# Films with (110) faces that contain oxygen: band gap and mean nearest-neighbour distance

The table lists 15 films with (110) faces that contain oxygen with their band gap and mean nearest-neighbour distance. All values come from PBEsol calculations run in VASP.

| crystal | crystal structure | film | band gap (eV) | mean nearest-neighbour distance (Å) |
|---|---|---|---|---|
| Li2SiO3(110) | Cmc2_1 | 14.0 Å | 4.39 | 1.710 |
| Sc2Si2O7(110) | C2/m | 15.2 Å | 4.07 | 1.712 |
| HfSiO4(110) | I4_1/amd | 4.7 Å | 4.00 | 1.728 |
| ZnBe3O4(110) | Amm2 | 3.9 Å | 3.46 | 1.575 |
| CaV2O6(110) | C2/m | 6.8 Å | 2.86 | 1.752 |
| LuVO4(110) | I4_1/amd | 7.4 Å | 2.62 | 1.791 |
| Ba2YNbO6(110) | – | 9 Å, O at the surface | 2.39 | 2.142 |
| Ti2N2O(110) | Cmc2_1 | 5.1 Å | 2.31 | 1.803 |
| V2Zn2O7(110) | C2/m | 10.1 Å | 2.27 | 1.769 |
| BiVO4(110) | I4_1/amd | 7.7 Å | 2.20 | 1.817 |
| SnO2(110) | I4_1/amd | 5.7 Å | 1.99 | 1.976 |
| Mg2ZnCdO4(110) | P4mm | 4.4 Å | 1.48 | 2.098 |
| Cs2NiO2(110) | I4/mmm | 12.3 Å | 0.94 | 2.203 |
| Ba6Y3Nb3Se4O14(110) | – | 9 Å, Se at the surface | 0.00 | 2.256 |
| SbO2(110) | C2/c | 10.1 Å | 0.00 | 1.981 |

In the table, Ba6Y3Nb3Se4O14(110) has the largest mean nearest-neighbour distance. That value is 2.256 Å. At the other end sits ZnBe3O4(110), with 1.575 Å. The band gap and the mean nearest-neighbour distance tend to go opposite ways. A larger band gap usually comes with a smaller mean nearest-neighbour distance. There can be exceptions. Not every pair follows this. For Ba2YNbO6(110), the band gap is 2.39 eV, above the 2.20 eV of BiVO4(110). But the mean nearest-neighbour distance of Ba2YNbO6(110) is 2.142 Å, which is larger than the 1.817 Å of BiVO4(110).